Calculations with r2SCAN in VASP 6.6.1 have given us the effective electron masses of 13 crystals of three elements, which are set out in the table below. We took the crystal structures as relaxed earlier with PBE. The mean atomic mass in the table is not a result of the calculations but follows directly from the formula.

| crystal | structure | mean atomic mass (u) | electron mass (mₑ) |
|---|---|---|---|
| Al4SbAs3 | P-43m | 56.81 | 0.2 |
| TiSiC2 | P6_3mc | 24.99 | 0.7 |
| Y3GaO6 | R3 | 43.24 | 0.5 |
| HfGeO4 | P-4m2 | 52.52 | 0.3 |
| Hf3SnO8 | Pmm2 | 65.18 | 0.5 |
| AlInO3 | Cm | 37.96 | 0.3 |
| YInN2 | R-3m | 57.94 | 0.2 |
| Al4Ga3As7 | R3m | 60.11 | 0.1 |
| Na3NbO8 | I-42m | 24.16 | 2.6 |
| Al2AsP | R3m | 39.96 | 0.3 |
| Ti2N2O | Cmc2_1 | 27.95 | 0.9 |
| Na3WN3 | Cc | 42.12 | 0.8 |
| SiGeO4 | F-43m | 27.45 | 0.5 |

Of all the entries, Na3NbO8 shows the largest effective electron mass, namely 2.6 mₑ, and Al4Ga3As7 the smallest, namely 0.1 mₑ. In most cases, the crystals whose effective electron mass is larger are those whose mean atomic mass is lower. Against this trend, Y3GaO6 combines a larger effective electron mass than AlInO3 (0.5 mₑ versus 0.3 mₑ) with a mean atomic mass that is higher (43.24 u versus 37.96 u).